Using CP2K with PBE, we computed the gap between filled and empty levels and maximum atomic spin moment of 16 point defects in crystals that contain fluorine, and the table reports the results. The geometries were taken from a preceding relaxation with PBEsol.

| crystal | crystal structure | defect | gap between filled and empty levels (eV) | max. spin moment of an atom (μB) |
|---|---|---|---|---|
| AlTlF4 | P4/mmm | 6.25% O | 0.000 | 0.69 |
| ZrVF6 | Fm-3m | Ta-doped, cell of 32 atoms | 0.257 | 2.86 |
| Cs2HfF6 | P-3m1 | F vacancy, cell of 26 atoms | 0.954 | 0.89 |
| Cs2PtF6 | Fm-3m | 16.7% O | 0.000 | 0.66 |
| BaBrF | P4/nmm | Ba vacancy, cell of 23 atoms | 0.000 | 0.00 |
| RbKAlAgF6 | F-43m | K vacancy, cell of 39 atoms | 0.000 | 0.19 |
| Mn3NiF8 | P2/m | Ni-on-Mn antisite (site 2 of 2), cell of 24 atoms | 0.974 | 4.86 |
| Pb2BrClF2 | P4mm | Pb-on-Br antisite, cell of 24 atoms | 0.000 | 0.58 |
| CaPbF4 | R-3m | In-doped, −1% biaxial strain in the (0001) plane, cell of 24 atoms | 0.274 | 0.83 |
| Tl2SiF6 | Fm-3m | F vacancy, cell of 35 atoms | 0.377 | 0.53 |
| CrF2 | P2_1/c | 12.5% O, −1.2% biaxial strain in the (100) plane | 0.146 | 4.01 |
| Mg3NiF8 | P2/m | F vacancy (site 3 of 4), cell of 23 atoms | 0.852 | 1.38 |
| Li2MnF4 | Cmmm | F vacancy (4-fold site), cell of 27 atoms | 1.027 | 4.92 |
| CaF2 | fluorite | S-doped, cell of 24 atoms | 0.816 | 0.82 |
| SrCdF4 | R-3m | S-doped, cell of 24 atoms | 0.985 | 0.92 |
| Nb2Ag2N3F3 | C2 | 25% Co | 0.418 | 1.98 |

The gap between filled and empty levels hardly distinguishes the Ni-on-Mn antisite in Mn3NiF8 from S-doped SrCdF4, with 0.974 eV and 0.985 eV. Their maximum atomic spin moments, however, are 4.86 μB and 0.92 μB. Crystals with a larger gap between filled and empty levels tend to have a larger maximum atomic spin moment as well, although the trend is not strict. An example that departs from the trend is the F vacancy in Cs2HfF6. Its gap between filled and empty levels of 0.954 eV lies above the 0.146 eV of CrF2 with 12.5% O, yet its maximum atomic spin moment is smaller: 0.89 μB against 4.01 μB.